Let us work through a set of 12 single layers. Their ionisation energy and mean nearest-neighbour distance were calculated with SIESTA 5.4.2 at the PBEsol+D3 level and are listed below.

```
crystal	ionisation energy (eV)	mean nearest-neighbour distance (Å)
MgPb3I8	6.157	3.10
Bi2S3	6.390	2.78
Sb2S3	5.919	2.72
CdCl2	7.919	2.63
CuI	4.483	2.61
SnS2	6.671	2.59
GaTe	5.287	2.55
MgCdCl4	7.959	2.54
ZnGeBr6	6.794	2.53
GaSe	5.778	2.45
As2S3	5.524	2.30
LiIO4	8.397	1.87
```

If we sort by mean nearest-neighbour distance, MgPb3I8 comes out on top with 3.10 Å and LiIO4 ends up last with 1.87 Å. There is no obvious tendency linking mean nearest-neighbour distance and ionisation energy among these crystals. Look at CuI next to SnS2: a mean nearest-neighbour distance of 2.61 Å against 2.59 Å is hardly a difference, but an ionisation energy of 4.483 eV against 6.671 eV clearly is.